Computed minimum direct gap and ionisation energy across films that contain bromine

Using CP2K with LDA, we calculated the minimum direct gap and ionisation energy of 9 films that contain bromine. The results are tabulated here. The structures used here come from relaxations with r2SCAN.

```json
[
  {"crystal": "Cs2MgCdBr6(10-10)", "crystal structure": "P-3m1", "film": "6.6 Å", "minimum direct gap (eV)": 3.37, "ionisation energy (eV)": 6.01},
  {"crystal": "Na3BrCl2(110)", "crystal structure": "I4/mmm", "film": "8.6 Å", "minimum direct gap (eV)": 4.58, "ionisation energy (eV)": 6.82},
  {"crystal": "Cs2SnBr6(111)", "crystal structure": "Fm-3m", "film": "6.2 Å", "minimum direct gap (eV)": 1.69, "ionisation energy (eV)": 6.54},
  {"crystal": "MgInBr3(001)", "crystal structure": "Pnma", "film": "15.1 Å", "minimum direct gap (eV)": 2.33, "ionisation energy (eV)": 6.09},
  {"crystal": "Si2Ge2Br(0001)", "crystal structure": "–", "film": "13 Å, H-capped, Br at the surface", "minimum direct gap (eV)": 0.60, "ionisation energy (eV)": 5.69},
  {"crystal": "AgBr(001)", "crystal structure": "rock salt", "film": "14.2 Å", "minimum direct gap (eV)": 1.94, "ionisation energy (eV)": 5.72},
  {"crystal": "RbKIBr(110)", "crystal structure": "P4/mmm", "film": "10.4 Å", "minimum direct gap (eV)": 3.86, "ionisation energy (eV)": 5.97},
  {"crystal": "CsCaBr3(10-10)", "crystal structure": "P6_3/mmc", "film": "20.0 Å", "minimum direct gap (eV)": 4.06, "ionisation energy (eV)": 6.34},
  {"crystal": "CdBiS2Br(010)", "crystal structure": "C2/m", "film": "6.0 Å", "minimum direct gap (eV)": 0.84, "ionisation energy (eV)": 5.76}
]
```

Among all entries, Na3BrCl2(110) has the highest ionisation energy at 6.82 eV, while Si2Ge2Br(0001) has the lowest at 5.69 eV. Where the ionisation energy is higher, the minimum direct gap is usually larger too. This does not hold for Cs2SnBr6(111) and RbKIBr(110): Cs2SnBr6(111) has the higher ionisation energy (6.54 eV against 5.97 eV), but its minimum direct gap is smaller (1.69 eV against 3.86 eV).